The table lists 7 films that contain manganese. For each, it gives the maximum atomic spin moment and density of states near the Fermi level. The values were calculated with r2SCAN in VASP. Before these calculations, the structures were relaxed with PBEsol.

```
crystal            crystal structure                    film  max. spin moment of an atom (μB)  DOS within 0.2 eV of the Fermi level (states/eV per atom)
Ba2TiMnSe6(10-10)              P-3m1                  12.0 Å                             3.084                                                        0.2
HfMnAl2Ge2(100)                    –  8 Å, Hf at the surface                             2.794                                                        0.3
MnBi(10-10)                NiAs type                  11.0 Å                             3.899                                                        0.4
MnAl2FeGe2(100)                    –  8 Å, Fe at the surface                             2.723                                                        0.5
LiMnAs(100)                   P4/nmm                   9.6 Å                             3.389                                                        0.5
Mn3Sn(0001)                 P6_3/mmc                   8.5 Å                             3.613                                                        0.9
MnFe6(100)                      C2/m                   4.4 Å                             2.948                                                        1.0
```

In these crystals, the maximum atomic spin moment did not follow the density of states near the Fermi level in any clear way.